The calculations covered 15 films that contain aluminium. They were done in GPAW with HSE06@PBE. The table records the electron affinity and band gap for each. A prior relaxation with r2SCAN supplied the crystal structures.

```
crystal             crystal structure    film  electron affinity (eV)  band gap (eV)
AlAgO2(010)                    Pna2_1  10.3 Å                     4.9            2.2
AlGa2AsP2(11-20)                 P3m1   5.9 Å                     4.7            1.1
Al4CO4(010)                    Cmc2_1   8.6 Å                     4.6            2.2
AlSb(11-20)                  wurtzite   6.5 Å                     4.2            1.2
AlGaAsP(010)                       Cm  11.8 Å                     4.0            1.8
Al2InP3(100)                     Imm2   7.9 Å                     3.8            2.2
Al2SbP(11-20)                    P3m1  18.4 Å                     3.6            1.3
InAlSb2(11-20)                   P3m1   4.5 Å                     3.5            2.0
AlAs(001)                        Pa-3   3.5 Å                     3.4            2.6
AlInSbP(11-20)                   P3m1   4.2 Å                     3.4            2.4
AlInAs2(11-20)                    R3m   4.2 Å                     3.4            2.4
Li3AlGa2Se3S3(010)                 Cm   5.5 Å                     3.1            2.6
AlN(10-10)                   wurtzite  13.6 Å                     2.5            4.0
AlB2N3(010)                        Cc   8.0 Å                     2.4            3.7
AlBN2(11-20)                      R3m   5.7 Å                     2.3            3.9
```

Electron affinity and band gap tended to move in opposite directions. A larger electron affinity usually came with a smaller band gap. AlAgO2(010) went against this. Its electron affinity was larger than that of Al2SbP(11-20) (4.9 eV against 3.6 eV). Yet its band gap was larger: 2.2 eV against 1.3 eV. The largest band gap belonged to AlN(10-10). It came to 4.0 eV. The smallest belonged to AlGa2AsP2(11-20), at 1.1 eV.